Listed below are the band gaps of 10 crystals that contain oxygen, as calculated with DD-PBE0 in VASP. All structures were first relaxed with r2SCAN, and these relaxed structures were used here. No calculation is needed for the mean atomic mass, which follows from the formula alone.

| crystal | mean atomic mass (u) | band gap (eV) |
|---|---|---|
| HfTiN2O (I4mm) | 54.07 | 2.0 |
| MgZnCd2O4 (Amm2) | 47.31 | 2.2 |
| ZnO (P4_2/mnm) | 40.69 | 2.6 |
| ZrHfN2O (I4mm) | 62.75 | 3.0 |
| Ca3HfTiO7 (I4mm) | 38.22 | 3.6 |
| HfPbO3 (P6_3/mmc) | 86.74 | 4.2 |
| SrHfO3 (P6_3/mmc) | 62.82 | 5.9 |
| Al11InO17 (P6_3/mmc) | 23.57 | 6.0 |
| BaWO4 (I4_1/a) | 64.19 | 7.6 |
| SiO2 (P2_1) | 20.03 | 10.3 |

The largest band gap in the table belongs to SiO2, at 10.3 eV, and the smallest to HfTiN2O, at 2.0 eV. As far as this table goes, mean atomic mass does not follow band gap in any clear way. With band gap values of 5.9 eV and 6.0 eV, SrHfO3 and Al11InO17 are almost alike in this respect. Their mean atomic mass, however, differs clearly, at 62.82 u and 23.57 u.